Summary of calculated band gap, mean nearest-neighbour distance and density in crystals that contain nitrogen

Here we summarize PBEsol+D3 calculations in GPAW of the band gap, mean nearest-neighbour distance and density for 15 crystals that contain nitrogen. Whether all of these crystals can actually be made is not something these calculations tell us. Some exist only on paper.

| crystal | structure | band gap (eV) | mean nearest-neighbour distance (Å) | density (g/cm³) |
|---|---|---|---|---|
| AlBPN | P-6m2 | 0.71 | 1.8252 | 2.321 |
| Si2N2O | Cmc2_1 | 5.04 | 1.6758 | 2.791 |
| Al2PN | P-4m2 | 0.00 | 2.0531 | 2.803 |
| AlBAsN | P-6m2 | 0.57 | 1.8764 | 3.298 |
| BN | zinc blende | 4.30 | 1.5577 | 3.541 |
| Al5GaN6 | P3m1 | 3.39 | 1.9001 | 3.750 |
| Al2GaPN2 | P2_1 | 2.63 | 1.9895 | 3.780 |
| GaAl3N4 | P-4m2 | 3.15 | 1.9009 | 3.994 |
| GaB3N4 | P-43m | 3.59 | 1.6511 | 4.558 |
| GaAlN2 | Pmn2_1 | 2.63 | 1.9055 | 4.681 |
| GaBN2 | P-4m2 | 2.91 | 1.7073 | 5.303 |
| Ga4AsPN2 | I-42m | 0.00 | 2.1252 | 5.333 |
| GaN | zinc blende | 1.65 | 1.9662 | 5.940 |
| Ga4SbN3 | P-43m | 0.00 | 2.1080 | 6.091 |
| GaInN2 | Pmn2_1 | 0.43 | 2.0040 | 6.614 |

The mean nearest-neighbour distance and the band gap tend to move in opposite directions, so a larger mean nearest-neighbour distance usually comes with a smaller band gap. The trend does not hold for Al2GaPN2 and AlBAsN. With 1.9895 Å against 1.8764 Å, Al2GaPN2 has the larger mean nearest-neighbour distance, and still its band gap, at 2.63 eV, is larger than that of AlBAsN, at 0.57 eV. A second exception is GaAl3N4 against AlBPN: GaAl3N4 has the larger mean nearest-neighbour distance (1.9009 Å against 1.8252 Å), yet its band gap of 3.15 eV is larger than the 0.71 eV of AlBPN. The crystals Al2GaPN2 and GaInN2 have nearly the same mean nearest-neighbour distance, 1.9895 Å and 2.0040 Å, but clearly different values of band gap, 2.63 eV and 0.43 eV. In this table, Ga4AsPN2 has the largest mean nearest-neighbour distance, at 2.1252 Å, and BN the smallest, at 1.5577 Å.